The table below lists the band gap, electron affinity and ionisation energy of 6 films that contain sulfur, all of which I calculated with MS0 in VASP 6.6.1. For the geometry of each crystal I used structures relaxed earlier with HSE06.

\begin{tabular}{lrrrrr}
\hline
crystal & crystal structure & film & band gap (eV) & electron affinity (eV) & ionisation energy (eV) \\
\hline
Mg2CdSeS2(010) & Cmc2\_1 & 3.6 Å & 3.6 & 2.782 & 6.356 \\
InAg2BS4(100) & I-4 & 13.9 Å & 1.7 & 3.646 & 5.308 \\
BeAg2SnS4(100) & I-4 & 14.1 Å & 1.8 & 3.748 & 5.499 \\
Ag3AsS4(100) & Pmn2\_1 & 3.9 Å & 2.1 & 3.658 & 5.712 \\
YS2(010) & C2/m & 8.5 Å & 2.5 & 2.744 & 5.232 \\
Ga4CdSb4S(11-20) & R3m & 8.6 Å & 1.0 & 3.888 & 4.877 \\
\hline
\end{tabular}

When I compared the band gap with the electron affinity, a larger band gap was most of the time linked to a smaller electron affinity. An example that breaks the pattern is Mg2CdSeS2(010) compared with YS2(010). Its band gap (3.6 eV) is larger than that of YS2(010) (2.5 eV), and still its electron affinity (2.782 eV) is larger than the 2.744 eV of YS2(010).